Crystals with the half-Heusler structure: band gaps

Here are 13 crystals with the half-Heusler structure. We calculated their band gaps with LDA, using Elk. Before these runs, the structures had already been relaxed, using PBEsol. The mean atomic mass is here for reference. It's fixed by the formula, not computed.

```
crystal  mean atomic mass (u)  band gap (eV)
LiAlGe                     36          0.000
AlGaPt                     97          0.000
LaPtBi                    181          0.000
TaNiSi                     89          0.000
VFeP                       46          0.235
HfPdSn                    135          0.430
TiNiSn                     75          0.467
LiZnAs                     49          0.549
ScNiP                      45          0.601
TiPtSi                     90          0.876
HfPtSi                    134          1.341
ZrPtSi                    105          1.395
SrHF                       36          4.215
```

Follow one element down its group: TiPtSi 0.876 eV, ZrPtSi 1.395 eV, HfPtSi 1.341 eV. The band gap neither rises nor falls the whole way. In this set of crystals, the mean atomic mass and the band gap don't show a clear connection. One thing about LDA: its band gaps are usually smaller than the measured ones.